Using CP2K 2026.2 at the LDA level, we calculated the maximum gap near the Fermi level and maximum atomic spin moment of 16 point defects in crystals that contain gallium. The values are listed below. The crystal structures had been relaxed with r2SCAN before these calculations were carried out.

| crystal | crystal structure | defect | max. gap near the Fermi level (eV) | max. spin moment of an atom (μB) |
|---|---|---|---|---|
| YGaO3 | P6_3cm | Cd-doped, cell of 30 atoms | 2.66 | 0.2 |
| ZnAlGaS4 | I-4 | Bi-doped, cell of 35 atoms | 1.68 | 0.7 |
| GaInO3 | R3c | Ga vacancy, cell of 39 atoms | 1.49 | 0.5 |
| ZnAlGaSe4 | I-4 | Ge-doped, cell of 35 atoms | 1.10 | 0.2 |
| Al3GaO6 | R3 | 8.33% Sn | 3.14 | 0.6 |
| GaP | wurtzite | Se-doped, cell of 48 atoms | 0.59 | 0.3 |
| Ga2Se3 | Cc | Ga vacancy (site 2 of 2), cell of 29 atoms | 0.92 | 0.3 |
| ScAl2GaO6 | Imm2 | N-doped, cell of 40 atoms | 1.08 | 0.8 |
| Ga2O3 | R-3c | 8.33% As | 0.55 | 0.6 |
| Al2GaInO6 | R3 | Al vacancy (site 1 of 2), cell of 39 atoms | 2.55 | 0.5 |
| Al4GaInN6 | Cm | Ga interstitial, cell of 25 atoms | 1.04 | 0.3 |
| Al6GaP7 | Cm | P vacancy (site 6 of 7), cell of 41 atoms | 1.24 | 0.3 |
| AlGaS3 | Cm | Al vacancy (4-fold site), cell of 29 atoms | 0.68 | 0.5 |
| CrGaO3 | R3c | 25% Ge | 1.18 | 3.3 |
| GaN | wurtzite | Co-doped, cell of 36 atoms | 0.77 | 2.7 |
| Ga2SeS2 | I4_1md | Sn-doped, cell of 30 atoms | 0.85 | 0.3 |

In this table there is no clear relation between the maximum atomic spin moment and the maximum gap near the Fermi level. Al3GaO6 with 8.33% Sn has the largest maximum gap near the Fermi level in the table, at 3.14 eV, whereas the smallest maximum gap near the Fermi level belongs to Ga2O3 with 8.33% As, at 0.55 eV.